Table of elastic constant C33 and lattice parameter a for crystals with the wurtzite structure

PET-OMAD-S calculations in UPET supply the elastic constant C33 and lattice parameter a for the 16 crystals with the wurtzite structure of this table.

```
crystal	C33 (GPa)	a (Å)
BN	1008.07	2.5413
SiC	551.17	3.0775
SnC	277.59	3.5577
ZnO	217.36	3.2330
BeS	214.56	3.4127
SiGe	166.76	3.8979
CuS	147.96	3.5773
GaAs	142.70	3.9908
CdO	101.71	3.6300
InAs	98.68	4.2988
CdS	94.26	4.1259
HgS	92.42	4.1540
MgSe	70.10	4.2207
LiF	66.48	3.1003
HgTe	64.72	4.5974
LiBr	26.65	4.1375
```

HgTe has the largest lattice parameter a in the table (4.5974 Å). The smallest belongs to BN (2.5413 Å). As a rule, the lattice parameter a is smaller where the elastic constant C33 is higher, with some exceptions. One exception is SiGe. It has a higher elastic constant C33 than LiF, 166.76 GPa against 66.48 GPa, but a larger lattice parameter a, 3.8979 Å against 3.1003 Å.